## Table of Poisson's ratio and formation energy for crystals of space group P4/nmm

We look at 11 crystals of space group P4/nmm in this table. The Poisson's ratio and formation energy were calculated with MACE-MPA-0, using MACE 0.3.16.

```
crystal    Poisson's ratio  formation energy (eV/atom)
ZrSiSe                0.17                      -1.091
YScN2                 0.19                      -1.789
ZrSiS                 0.20                      -1.219
CaScSi                0.24                      -0.507
In2SeS                0.25                      -0.414
RbCuAgBr4             0.26                      -0.787
ZrPtGe2               0.27                      -0.651
NbVC                  0.27                      -0.436
ZrSiO                 0.28                      -1.859
HfNiGe                0.30                      -0.694
ThCo2As2              0.32                      -0.794
```

The highest Poisson's ratio belongs to ThCo2As2 (0.32). The lowest Poisson's ratio belongs to ZrSiSe (0.17). In this table, the Poisson's ratio and the formation energy show no clear relation.